Below are 13 crystals of space group P-3m1. Their maximum zone-centre phonon frequency without LO shift, volume per atom and minimum optical phonon frequency come from calculations with MACE-MPA-0, run in MACE 0.3.16. Unlike the other columns, the mean atomic mass was not computed. It is simply read off from the formula.

```
crystal	mean atomic mass (u)	max. phonon at Γ, no LO shift (cm⁻¹)	volume per atom (Å³)	min. optical phonon at Γ (cm⁻¹)
CuPtSn2	124	198.06	20.3	87.75
CoCu2Pd3Sn6	101	211.43	19.7	43.45
Hf4Al2CO	99	472.66	16.1	53.07
Y2SbTe2S	98	259.25	27.7	-26.51
GaAu2BiO4	92	575.83	15.5	33.92
CaCd2As2	83	160.89	24.9	60.73
AlGaHg2O4	70	573.10	13.2	-93.43
BaSr2Hf3O9	66	789.55	14.4	-111.62
W2TeO9	53	960.00	14.2	72.56
CrFeP2	42	339.00	11.9	185.38
CeLu2H9	42	1186.98	8.4	60.86
Ti2AlGa3O9	32	903.35	12.4	-260.09
ScAl2InO6	31	737.97	10.9	109.90
```

CeLu2H9 has the highest maximum zone-centre phonon frequency without LO shift in the table, 1186.98 cm⁻¹. At the other end, CaCd2As2 has the lowest maximum zone-centre phonon frequency without LO shift, 160.89 cm⁻¹. Sorting the rows by volume per atom reveals a pattern. Crystals whose volume per atom is larger tend to have a maximum zone-centre phonon frequency without LO shift that is lower, though not in every case. The tendency does not hold everywhere. Take BaSr2Hf3O9 and CrFeP2. The volume per atom of BaSr2Hf3O9 is 14.4 Å³ and that of CrFeP2 is 11.9 Å³, so BaSr2Hf3O9 has the larger volume per atom. Even so, the maximum zone-centre phonon frequency without LO shift of BaSr2Hf3O9 is higher than that of CrFeP2, 789.55 cm⁻¹ compared with 339.00 cm⁻¹. Read the negative entries with care. Each one marks an imaginary frequency, so the structure, as given, is not stable.